The following table collects maximum zone-centre phonon frequency without LO shift, minimum optical phonon frequency and density for 9 crystals that contain silver. These are calculated values, obtained with EAM using LAMMPS. Unlike the other columns, the mean atomic mass does not come from the calculations but from the formula of each crystal.

| crystal | structure | mean atomic mass (u) | max. phonon at Γ, no LO shift (cm⁻¹) | min. optical phonon at Γ (cm⁻¹) | density (g/cm³) |
|---|---|---|---|---|---|
| Co9CuAg2 | Pm | 67 | 300 | 71.5 | 9.108 |
| TiAg2Au | P4/mmm | 115 | 207 | 108.2 | 10.912 |
| CoCu2Ag | Cmmm | 73 | 255 | 64.7 | 9.174 |
| AlAg | P2_13 | 67 | 263 | 38.3 | 6.381 |
| AgMo | Cmme | 102 | 250 | 29.6 | 10.094 |
| AgW | Cmmm | 146 | 196 | 54.2 | 14.231 |
| Ag5Pt3 | Pm | 141 | 190 | 58.5 | 14.624 |
| NiAgAu2 | F-43m | 140 | 164 | 103.7 | 14.828 |
| Cu2Ag3 | P4/nmm | 90 | 225 | 41.1 | 9.788 |

Crystals with a higher maximum zone-centre phonon frequency without LO shift tend to have a lower density. The tendency is not without exceptions. Compare Co9CuAg2 with AlAg: the maximum zone-centre phonon frequency without LO shift of Co9CuAg2, 300 cm⁻¹, is higher than the 263 cm⁻¹ of AlAg, and yet the density of Co9CuAg2, 9.108 g/cm³, is higher than that of AlAg, 6.381 g/cm³.

The density of NiAgAu2, 14.828 g/cm³, is the highest in the table, while that of AlAg, 6.381 g/cm³, is the lowest. If we take the 3 crystals that contain copper, their mean density is 9.357 g/cm³. For the remaining crystals it is 11.845 g/cm³.